### Calculated longitudinal speed of sound and elastic constant C13 of crystals of space group R-3

Here we compare 14 crystals of space group R-3. For each one the table gives the longitudinal speed of sound and elastic constant C13. The values come from SevenNet-l3i5 calculations in SevenNet 0.13.0.

| crystal | longitudinal speed of sound (km/s) | C13 (GPa) |
|---|---|---|
| Sc3GaO6 | 7.5 | 71.64 |
| Li16Sb2N8O | 7.4 | 51.94 |
| AlGaS3 | 6.0 | 50.01 |
| La2YAlO6 | 5.9 | 84.10 |
| Y2CdSiO6 | 5.8 | 54.70 |
| ZnIn2GeO6 | 5.6 | 59.42 |
| Lu6AlGaO12 | 5.5 | 122.11 |
| Lu2CdSiO6 | 5.0 | 54.93 |
| FeCo12Ir | 4.9 | 38.67 |
| La2TiSnO6 | 4.7 | 36.97 |
| Ti2SnPbO6 | 4.7 | 36.52 |
| La2TiPbO6 | 4.5 | 36.61 |
| La2SnPbO6 | 4.5 | 44.92 |
| LiBiO3 | 3.6 | 22.58 |

The longitudinal speed of sound ranges from 3.6 km/s for LiBiO3 to 7.5 km/s for Sc3GaO6. The elastic constant C13 and the longitudinal speed of sound tend to rise together. A higher elastic constant C13 usually goes with a higher longitudinal speed of sound. An exception is Lu6AlGaO12 against Li16Sb2N8O. Its elastic constant C13 is higher (122.11 GPa against 51.94 GPa), yet its longitudinal speed of sound is lower (5.5 km/s against 7.4 km/s). The 3 crystals that contain gallium have a mean longitudinal speed of sound of 6.3 km/s. The others have a mean of 5.1 km/s.